### Band gap and effective electron mass in crystals of four elements

The band gap and effective electron mass of 11 crystals of four elements were calculated with LDA in SIESTA and are tabulated below. The calculations use structures relaxed earlier with r2SCAN+rVV10. The mean atomic mass follows directly from the composition and is not a result of the calculations.

| crystal | structure | band gap (eV) | electron mass (mₑ) | mean atomic mass (u) |
|---|---|---|---|---|
| GeBiSbTe4 | C2/m | 0.4 | 0.1 | 131 |
| GeBi3SbTe7 | P3m1 | 0.5 | 0.1 | 143 |
| SnBiSbTe4 | R-3m | 0.4 | 0.1 | 137 |
| Ge4TeSe2S | Cm | 0.9 | 0.2 | 76 |
| Mg2ZnSn3O6 | Pm | 1.2 | 0.5 | 47 |
| Mg2ZnSn5O8 | Pmm2 | 1.2 | 0.5 | 52 |
| Mg2ZnGe3O6 | Pm | 1.2 | 0.6 | 36 |
| MgZn2Sn5O8 | Pmm2 | 1.3 | 0.6 | 55 |
| Sr2GeSnF8 | P4mm | 3.7 | 0.7 | 43 |
| Ca2GeSnF8 | P4mm | 3.7 | 0.7 | 35 |
| NbSn2BiO6 | R3 | 1.8 | 1.2 | 64 |

Crystals with a larger effective electron mass generally have a larger band gap. The tendency does not hold for NbSn2BiO6 and Sr2GeSnF8: the effective electron mass of NbSn2BiO6 is larger (1.2 mₑ against 0.7 mₑ), while its band gap is smaller (1.8 eV against 3.7 eV). Crystals that contain tellurium, 4 in number, average a band gap of 0.6 eV, the others 2.0 eV. LDA usually gives band gaps smaller than those measured. Calculations of this kind do not show whether all of these crystals can be made, and some exist only on paper.